For 8 crystals of two elements we list here the density and volume per atom, which were obtained from calculations with MS1, carried out in VASP 6.6.1. The mean atomic mass is listed alongside the calculated values, although it follows simply from the composition given by the formula.

```
crystal    structure  density (g/cm³)  volume per atom (Å³)  mean atomic mass (u)
CoNi            R-3m              9.3                 10.45                  58.8
Hf3C2         P4/mbm             13.9                 13.33                 111.9
In2Ru           Fddd             10.1                 18.13                 110.2
Al5W            R-3c              5.8                 15.26                  53.1
SnO2            Pa-3              7.4                 11.21                  50.2
TaB        rock salt             13.4                 11.92                  95.9
MnCo       CsCl type              8.3                 11.38                  56.9
MgSe     zinc blende              3.2                 26.56                  51.6
```

The volumes per atom range from 10.45 Å³ for CoNi up to 26.56 Å³ for MgSe. As far as this set of crystals is concerned, the density gives no clear indication of the volume per atom. A crystal's density equals the average mass of its atoms divided by the volume each atom occupies. When these are given in u and Å³, the quotient times 1.6605 is the density in g/cm³.